**Results for point defects in crystals that contain caesium: maximum atomic spin moment and maximum gap near the Fermi level**

Below are the calculated maximum atomic spin moment and maximum gap near the Fermi level of 7 point defects in crystals that contain caesium. The calculations used PBE+D3(BJ) as implemented in VASP 6.6.1. Before these calculations, all structures were relaxed with PBEsol.

```
crystal,crystal structure,defect,max. spin moment of an atom (μB),max. gap near the Fermi level (eV)
Cs2SiAsP,Ima2,"P-on-Si antisite, cell of 30 atoms",0.1,0.57
Cs4IClF2,P4/m,"Te-doped, cell of 32 atoms",0.4,2.76
CsHSO4,P2_1/c,"F-doped, cell of 28 atoms",0.2,3.36
Cs2BrCl,P4/mmm,"Te-doped, +1.2% biaxial strain in the (001) plane, cell of 32 atoms",0.4,3.45
Cs2AlAgCl6,Fm-3m,"Cs vacancy, cell of 39 atoms",0.1,2.21
Cs6BrCl5,Cmmm,"Cl vacancy (site 1 of 3), cell of 23 atoms",0.0,3.71
CsCl,rock salt,"Cl interstitial, cell of 33 atoms",0.3,4.57
```

Within this set, there is no evident tendency linking maximum atomic spin moment with maximum gap near the Fermi level. In maximum gap near the Fermi level, the table spans from the P-on-Si antisite in Cs2SiAsP, at 0.57 eV, up to the Cl interstitial in CsCl, at 4.57 eV.